Crystals of space group Pm that contain phosphorus, calculated minimum direct gaps

The table below gives the minimum direct gaps of 6 crystals of space group Pm that contain phosphorus, which I calculated with GLLB-SC in GPAW. Structural relaxation was done separately, with r2SCAN, before these runs. The mean atomic mass column comes from the formula alone, not from the calculations.

```
crystal      minimum direct gap (eV)  mean atomic mass (u)
Ga8Sb2As3P3                      0.5                  69.9
Ga7BP8                           1.8                  46.7
AlGa4In3P8                       1.9                  56.1
AlGa2In3P6                       2.1                  58.1
Al3GaAs2P2                       2.5                  45.3
Al2GaInP4                        2.5                  45.3
```

I see a general tendency for the minimum direct gap to decrease as the mean atomic mass increases. AlGa2In3P6 and Ga7BP8 go against this: AlGa2In3P6 has the higher mean atomic mass of the two (58.1 u against 46.7 u), yet its minimum direct gap is larger (2.1 eV against 1.8 eV).